This table contains 7 aluminium-doped crystals. Their maximum gap near the Fermi level and maximum atomic spin moment were not taken from experiment but calculated with r2SCAN in VASP. The geometries are those obtained from an earlier relaxation with PBEsol.

| crystal | crystal structure | defect | max. gap near the Fermi level (eV) | max. spin moment of an atom (μB) |
|---|---|---|---|---|
| GeO2 | Pbcn | Al-doped, cell of 24 atoms | 2.843 | 0.107 |
| TiSiO4 | F-43m | Al-doped, cell of 24 atoms | 4.607 | 0.097 |
| Cs2HgS2 | Pbam | Al-doped, cell of 30 atoms | 1.788 | 0.095 |
| BaSrNiMoO6 | F-43m | Al-doped, cell of 40 atoms | 1.671 | 1.678 |
| SiGeSn2O8 | C2 | Al-doped, cell of 24 atoms | 3.272 | 0.195 |
| Si3GeO8 | P-4 | Al-doped, cell of 24 atoms | 5.425 | 0.162 |
| Zr2SiGeO8 | P-4m2 | Al-doped, cell of 24 atoms | 5.039 | 0.172 |

From these values, no systematic dependence of the maximum gap near the Fermi level on the maximum atomic spin moment can be identified. The largest maximum atomic spin moment in the table is found for Al-doped BaSrNiMoO6 (1.678 μB), the smallest for Al-doped Cs2HgS2 (0.095 μB).